**Maximum zone-centre phonon frequency without LO shift, mean nearest-neighbour distance, minimum optical phonon frequency and formation energy of crystals that contain molybdenum**

For 18 crystals that contain molybdenum, we collect here the maximum zone-centre phonon frequency without LO shift, mean nearest-neighbour distance, minimum optical phonon frequency and formation energy as obtained from PET-OMat-S calculations carried out in UPET 0.3.1.

| crystal | structure | max. phonon at Γ, no LO shift (cm⁻¹) | mean nearest-neighbour distance (Å) | min. optical phonon at Γ (cm⁻¹) | formation energy (eV/atom) |
|---|---|---|---|---|---|
| W3Mo4 | R-3m | 219 | 2.706 | 29 | 0.3888 |
| Cu5IrWMo | Amm2 | 231 | 2.554 | 44 | 0.2441 |
| TaWMo3 | Cm | 239 | 2.735 | 135 | -0.0744 |
| Al4Ir2Ru2Mo | P3m1 | 333 | 2.509 | 54 | -0.1723 |
| Al3Mo | I4/mmm | 366 | 2.692 | 181 | -0.2720 |
| TiAl6Mo | P4/mmm | 368 | 2.696 | 142 | -0.3507 |
| Mo2AsP | Pmc2_1 | 374 | 2.485 | 131 | -0.3906 |
| ZrTi2MoSi4 | Pmm2 | 388 | 2.586 | 44 | -0.4246 |
| AlCo8Mo3 | R3m | 401 | 2.454 | -47 | -0.0218 |
| ZrNbMo2Si4 | Pmmm | 402 | 2.554 | -127 | -0.2198 |
| Ti3MoSi4 | Pmm2 | 424 | 2.615 | 119 | -0.4371 |
| TiMoSi | P-62m | 439 | 2.563 | 97 | -0.5996 |
| Pd6MoSi6 | P6/mmm | 446 | 2.498 | -106 | -0.2586 |
| TaNbMo2C2 | P3m1 | 633 | 2.147 | 62 | -0.3687 |
| Ti3Al2Mo3C4 | P3m1 | 653 | 2.221 | 65 | -0.5084 |
| CrMo2Si2N5 | R3m | 702 | 1.978 | -72 | -0.3391 |
| WMo2C3 | P-6m2 | 711 | 2.201 | 154 | -0.2036 |
| WMoC | P2_12_12 | 712 | 2.111 | 112 | -0.1236 |

The minimum optical phonon frequency ranges from -127 cm⁻¹ for ZrNbMo2Si4 to 181 cm⁻¹ for Al3Mo. The minimum optical phonon frequency does not follow the mean nearest-neighbour distance in any recognizable way across these crystals. The table reports imaginary phonon frequencies as negative numbers. Wherever such a value appears, the structure is not stable in the form that was computed.